The table lists the volume per atom, birefringence and band gap of 8 crystals that contain beryllium, calculated with LDA in VASP 6.6.1.

\begin{tabular}{lrrrr}
\hline
crystal & structure & volume per atom (Å³) & birefringence, extraordinary less ordinary index & band gap (eV) \\
\hline
Mg3BeTe4 & P-43m & 29.494 & 0.0000 & 2.4 \\
MgBe3Te4 & P-43m & 24.213 & 0.0000 & 1.9 \\
BeTe & zinc blende & 21.608 & 0.0000 & 1.8 \\
ZnBeSe2 & P-4m2 & 19.019 & 0.0170 & 2.4 \\
Be3CdSe3S & R3m & 18.307 & -0.0093 & 2.5 \\
BeSe & zinc blende & 16.514 & 0.0000 & 2.4 \\
MgBe2P2 & P-3m1 & 13.767 & 0.0481 & 0.5 \\
BeO & P4\_2/mnm & 6.958 & -0.0153 & 7.4 \\
\hline
\end{tabular}

Crystals with a larger band gap tend to have a lower birefringence. Compared with BeTe, ZnBeSe2 has a larger band gap (2.4 eV against 1.8 eV) but a higher birefringence (0.0170 against 0.0000), contrary to the trend.